## Table of volume per atom and density for elemental crystals

Listed below are the calculated volume per atom and density of 11 elemental crystals. All values come from revPBE calculations carried out in VASP. With revPBE, volumes are typically a little larger than measured, and densities correspondingly a little too low.

```
crystal	structure	volume per atom (Å³)	density (g/cm³)
Hf	bcc	22.69	13.1
In	I4/mmm	28.42	6.7
Rb	bcc	99.35	1.4
P	Pm-3n	14.80	3.5
Y	hcp	33.75	4.4
Ca	P6/mmm	44.49	1.5
Ta	hcp	18.98	15.8
Al	Pm-3m	20.41	2.2
Bi	Pm-3n	33.18	10.5
Na	Pm-3m	42.35	0.9
Ir	hcp	14.72	21.7
```

Crystals with a larger volume per atom tend to have a lower density. The tendency does not hold for every pair. For Hf, the volume per atom is larger than for P (22.69 Å³ and 14.80 Å³), but the density is higher (13.1 g/cm³ and 3.5 g/cm³). The greater density of Hf compared with P arises because its atoms are heavier on average (178.49 u against 30.97 u). This outweighs its larger volume per atom, as density is the mean atomic mass divided by the volume per atom. For P and Ir, the volume per atom is nearly equal (14.80 Å³ and 14.72 Å³), while the density differs markedly (3.5 g/cm³ and 21.7 g/cm³). The density ranges from 0.9 g/cm³ for Na to 21.7 g/cm³ for Ir.